**Computed density and mean nearest-neighbour distance of elemental crystals**

vdW-DF2 calculations with SIESTA were performed for 10 elemental crystals, and the resulting density and mean nearest-neighbour distance are given in the table.

| crystal | structure | density (g/cm³) | mean nearest-neighbour distance (Å) |
|---|---|---|---|
| Sr | fcc | 2.9 | 4.143 |
| Na | bcc | 1.1 | 3.585 |
| Zr | hcp | 6.1 | 3.246 |
| Sc | hcp | 3.0 | 3.238 |
| Hf | hcp | 12.8 | 3.172 |
| Li | hcp | 0.6 | 3.022 |
| Li | fcc | 0.6 | 3.003 |
| Ta | bcc | 15.8 | 2.915 |
| W | bcc | 18.0 | 2.804 |
| C | Fmmm | 2.2 | 1.453 |

The mean nearest-neighbour distances are not ordered in any evident manner by the densities.